### Computed maximum atomic spin moment and outward shift of the neighbours for aluminium vacancies in crystals that contain antimony

You'll find 7 aluminium vacancies in crystals that contain antimony listed below together with their maximum atomic spin moment and outward shift of the neighbours, each calculated with PBE using VASP.

| crystal | crystal structure | defect | max. spin moment of an atom (μB) | mean outward shift of neighbours (Å) |
|---|---|---|---|---|
| ScAlSb2 | R3m | Al vacancy, cell of 27 atoms | 0.08 | -0.1 |
| AlNi2SbO6 | R3 | Al vacancy, cell of 39 atoms | 1.49 | 0.2 |
| Al4InSb5 | R3m | Al vacancy (site 2 of 4), cell of 29 atoms | 0.09 | -0.2 |
| AlIn3SbP3 | Amm2 | Al vacancy, cell of 31 atoms | 0.07 | -0.3 |
| Al6SbAs5 | P3m1 | Al vacancy (site 4 of 6), cell of 35 atoms | 0.07 | -0.2 |
| Al4SbP3 | R3m | Al vacancy (site 4 of 4), cell of 31 atoms | 0.23 | -0.1 |
| Al2SbAs | P3m1 | Al vacancy (next to 3 As and 1 Sb), cell of 35 atoms | 0.05 | -0.2 |

In most cases a larger outward shift of the neighbours goes with a larger maximum atomic spin moment, although there are exceptions. The Al vacancy in Al2SbAs has a larger outward shift of the neighbours than the Al vacancy in AlIn3SbP3 (-0.2 Å against -0.3 Å), but its maximum atomic spin moment, 0.05 μB, is smaller than that of the Al vacancy in AlIn3SbP3, 0.07 μB. The Al vacancy in AlNi2SbO6 has the largest maximum atomic spin moment in the table, at 1.49 μB, and the Al vacancy in Al2SbAs the smallest, at 0.05 μB.